Data brief on films with (10-10) faces that contain carbon: mean nearest-neighbour distance and work function

The table holds calculated mean nearest-neighbour distance and work function for 8 films with (10-10) faces that contain carbon. All runs used r2SCAN in the unnamed code.

```
crystal             crystal structure                   film  mean nearest-neighbour distance (Å)  work function (eV)
Ta2NbC3(10-10)                  P-3m1                 13.7 Å                                 2.13               4.172
Ti3CN2(10-10)                   P-3m1                  7.9 Å                                 1.98               3.952
V2AlC(10-10)                 P6_3/mmc                  7.5 Å                                 2.15               4.080
NbC(10-10)                  NiAs type                 16.2 Å                                 2.21               3.531
Nb2AlC(10-10)                P6_3/mmc                  5.4 Å                                 2.29               4.345
ZrHfC2(10-10)                    R-3m                  4.7 Å                                 2.15               3.928
Ti2CN(10-10)                     R-3m                  4.3 Å                                 1.96               3.993
Ta5Nb10C6N9(10-10)                  –  7 Å, C at the surface                                 2.15               4.223
```

Sorting by mean nearest-neighbour distance does not bring the work function into any recognisable order. The work function is largest for Nb2AlC(10-10) and smallest for NbC(10-10), at 4.345 eV and 3.531 eV respectively.